Using PBEsol in GPAW, formation energies were calculated for 8 crystals of space group P2_1/m, and the table gives the results. The mean atomic mass is not a result of the calculations but follows directly from the formula.

```
crystal,formation energy (eV/atom),mean atomic mass (u)
LiPdPt3,-0.27,139.72
PdPtTe2,-0.33,139.18
CuAg2Sn,-0.01,99.50
HfTiSi4,-0.64,56.45
NiPdSi2,-0.58,55.32
Na5InSe4,-0.97,54.57
Na5InS4,-1.04,35.80
Ge2SiN4,-0.48,32.77
```

Of the crystals in the table, CuAg2Sn has the highest formation energy, -0.01 eV/atom, and Na5InS4 the lowest formation energy, -1.04 eV/atom. In most cases, the formation energy is higher where the mean atomic mass is higher. Against the trend, the formation energy of HfTiSi4 (-0.64 eV/atom) is lower than that of Ge2SiN4 (-0.48 eV/atom), even though the mean atomic mass of HfTiSi4 is higher, 56.45 u against 32.77 u.